**Crystals that contain niobium: formation energies**

The table contains 9 crystals that contain niobium together with their formation energies, which were calculated with LDA in VASP. Unlike the other columns, the mean atomic mass did not come from the calculations, since it follows from the formula alone.

| crystal | structure | formation energy (eV/atom) | mean atomic mass (u) |
|---|---|---|---|
| TaNbV2O8 | Pm | −2.916 | 42 |
| LiNbO3 | C2/m | −2.888 | 30 |
| Nb2MoN3 | Cmcm | −1.263 | 54 |
| TaNbW2S8 | P-6m2 | −1.112 | 75 |
| TaNb2CN2 | P-3m1 | −1.060 | 68 |
| Nb2GaC | P6_3/mmc | −0.611 | 67 |
| NbMoAs2 | Imm2 | −0.530 | 85 |
| TaNbP2 | P3m1 | −0.146 | 84 |
| NbSbTe4 | Cmmm | 0.024 | 121 |

NbSbTe4 had the highest formation energy of all the crystals, 0.024 eV/atom, whereas the formation energy of TaNbV2O8 was the lowest, −2.916 eV/atom. When the crystals were compared, those with a higher formation energy mostly also had a higher mean atomic mass. Nb2GaC and TaNbW2S8 went against this. With −0.611 eV/atom, Nb2GaC had a higher formation energy than TaNbW2S8, which had −1.112 eV/atom. Even so, the mean atomic mass of Nb2GaC, 67 u, was lower than that of TaNbW2S8, 75 u.